# Band gaps of crystals that contain zinc, calculated values

The table below gives the band gaps of 9 crystals that contain zinc, as calculated with LDA (VWN) in FLEUR MaX-R8.1. Structural relaxation preceded these calculations and was carried out with PBEsol. The mean atomic mass given in the table is determined by the composition alone and does not derive from the calculations.

```
crystal   structure  band gap (eV)  mean atomic mass (u)
Mg3ZnO4        Pmm2            1.9                 25.29
EuZnSi         Immm            0.0                 81.81
Zn4SeS3       P-43m            1.7                 54.58
VZn2Au       P4/mmm            0.0                 94.67
CaZn5        P6/mmm            0.0                 61.16
ZnSiO3          R32            3.3                 28.29
Zn3SnTe4      Pm-3m            0.0                103.16
Mg3ZnO4        Cmmm            3.4                 25.29
MgZnSe2        R-3m            0.2                 61.91
```

A tendency is apparent: the mean atomic mass is mostly lower in those crystals where the band gap is larger. An exception is found in ZnSiO3 and Mg3ZnO4 (Pmm2). The band gap of ZnSiO3 is larger (3.3 eV against 1.9 eV), but its mean atomic mass, at 28.29 u, is higher than that of Mg3ZnO4 (Pmm2), at 25.29 u.

It is common for LDA (VWN) to give band gaps smaller than measured ones.